## Crystals that contain selenium and their formation energy and band gap

The numbers below are calculated, not measured. They give formation energy and band gap for 9 crystals that contain selenium, from PBE runs in GPAW.

| crystal | formation energy (eV/atom) | band gap (eV) |
|---|---|---|
| Mg5PbTe5Se (P3m1) | -0.808 | 1.496 |
| BeCdTeSe (Pmm2) | -0.474 | 0.957 |
| Pb3Te2Se (P-3m1) | -0.450 | 0.637 |
| MgPb2Se3 (P-3m1) | -0.750 | 0.456 |
| Cd4TeSe3 (Amm2) | -0.576 | 0.237 |
| Ge3SnSe4 (Cmmm) | -0.261 | 0.000 |
| TaVSe5 (C2/m) | -0.372 | 0.000 |
| RuPbSe4 (Cmmm) | 0.053 | 0.000 |
| ZnCu3Se3S (Pm) | -0.255 | 0.000 |

There is a rough inverse trend. A larger band gap mostly comes with a lower formation energy. The trend breaks for BeCdTeSe and MgPb2Se3. Their band gaps are 0.957 eV and 0.456 eV, their formation energies -0.474 eV/atom and -0.750 eV/atom. So BeCdTeSe has the larger band gap but a higher formation energy. I split the table. The 4 crystals that contain tellurium average 0.832 eV in band gap. The remaining ones average 0.091 eV. The band gaps here are from PBE, which usually puts them below measured values.